This table covers 19 point defects in crystals that contain aluminium. The outward shift of the neighbours and maximum shift of a host atom shown for each were computed with GFN1-xTB, and the runs were done in tblite 0.8.0.

```
crystal,crystal structure,defect,mean outward shift of neighbours (Å),max. shift of a host atom (Å)
AlGa2As2P,I-4m2,"As-on-P antisite, cell of 30 atoms",0.044,0.04
Al2GaAsP2,Imm2,"As-on-P antisite, cell of 30 atoms",0.050,0.05
Al4Ga3AsP6,R3m,"Al-on-Ga antisite (next to 1 As and 3 P), cell of 42 atoms",-0.060,0.06
Al3As2P,P3m1,"P-on-As antisite (site 1 of 2), cell of 54 atoms",-0.053,0.07
Al5Ga3As8,P3m1,"Ga-on-Al antisite (site 5 of 5), cell of 48 atoms",0.066,0.07
AlGa4As5,I-4,"Al-on-Ga antisite, cell of 30 atoms",-0.068,0.07
AlGa5As6,Pm,"Ga vacancy (site 1 of 5), cell of 23 atoms",-0.097,0.11
AlGaInAs3,P3m1,"Ga-on-Al antisite, cell of 24 atoms",0.067,0.16
Al3AsP2,Imm2,"Al vacancy (next to 2 As and 2 P), cell of 29 atoms",-0.095,0.17
AlInAsP,P3m1,"P-on-Al antisite, cell of 36 atoms",0.042,0.22
AlInP2,R3m,"P-on-Al antisite, cell of 28 atoms",-0.030,0.23
Al2GaInP4,Pm,"P-on-Ga antisite, cell of 32 atoms",-0.028,0.27
AlGa2As3,P3m1,"As-on-Ga antisite (site 2 of 2), +3% biaxial strain in the (0001) plane, cell of 24 atoms",0.055,0.32
Al2AsP,P3m1,"As-on-Al antisite (next to 1 As and 3 P), cell of 32 atoms",0.053,0.37
Ga3AlAs4,Amm2,"As-on-Ga antisite (site 1 of 2), cell of 32 atoms",0.108,0.43
Al4As3P,Pmm2,"As-on-Al antisite (next to 4 As), cell of 32 atoms",0.223,0.51
Al4Ga2As5P,P3m1,"As-on-Ga antisite (site 1 of 2), cell of 36 atoms",0.156,0.55
Al2GaAs3,P3m1,"As vacancy (next to 1 Al and 3 Ga), cell of 23 atoms",-0.325,0.76
GaAlAs2,P-4m2,"As vacancy, cell of 63 atoms",-0.334,0.78
```

Of all the crystals listed, the As vacancy in GaAlAs2 has the largest maximum shift of a host atom (0.78 Å) and the As-on-P antisite in AlGa2As2P the smallest (0.04 Å). In this table there is no clear relation between the outward shift of the neighbours and the maximum shift of a host atom.